Computed maximum shift of a host atom, outward shift of the neighbours and defect formation energy for a set of point defects in crystals that contain gallium

Listed below are 9 point defects in crystals that contain gallium and their maximum shift of a host atom, outward shift of the neighbours and defect formation energy, each computed in the unnamed code with PBEsol.

```
crystal     crystal structure                                             defect  max. shift of a host atom (Å)  mean outward shift of neighbours (Å)  defect formation energy (eV)
Ba2NbGaO6              P4/mmm                Nb-on-Ga antisite, cell of 40 atoms                           0.10                                 -0.04                         -2.74
AlGaInSb3                  Cm                Ga-on-In antisite, cell of 36 atoms                           0.14                                 -0.13                         -0.05
Ga6SbAsP4                C222  As-on-Ga antisite (next to 4 P), cell of 48 atoms                           0.15                                  0.13                          2.18
GaInSb2                   R3m  Ga-on-In antisite (site 2 of 2), cell of 32 atoms                           0.16                                 -0.12                         -0.12
Li3AlGa2O6                 Cm          O vacancy (site 3 of 4), cell of 35 atoms                           0.18                                 -0.03                          5.07
Ga2In2AsN3                R3m         N vacancy (next to 1 Ga), cell of 31 atoms                           0.50                                 -0.50                          1.32
Sc2AlGaN4                 I-4                       Al vacancy, cell of 31 atoms                           0.51                                  0.50                          9.50
Ga6Sb3As2P                 Cm         Ga vacancy (site 6 of 6), cell of 23 atoms                           0.69                                 -0.29                          2.21
Ga4InP5                   R3m          P vacancy (site 5 of 5), cell of 29 atoms                           0.79                                 -0.19                          3.11
```

The smallest maximum shift of a host atom was calculated for the Nb-on-Ga antisite in Ba2NbGaO6, 0.10 Å, whereas the P vacancy in Ga4InP5 reaches the largest maximum shift of a host atom in the set, 0.79 Å. In general, the defect formation energy is higher where the maximum shift of a host atom is larger. This does not hold for the Ga vacancy in Ga6Sb3As2P compared with the O vacancy in Li3AlGa2O6. With a larger maximum shift of a host atom, 0.69 Å versus 0.18 Å, the Ga vacancy in Ga6Sb3As2P nonetheless has a lower defect formation energy, 2.21 eV versus 5.07 eV. For the subset of 3 crystals that contain phosphorus, the average maximum shift of a host atom amounts to 0.54 Å, whereas the other crystals average 0.27 Å. Neutral defects are considered, with energies referred to the pure elements as the source and sink of atoms.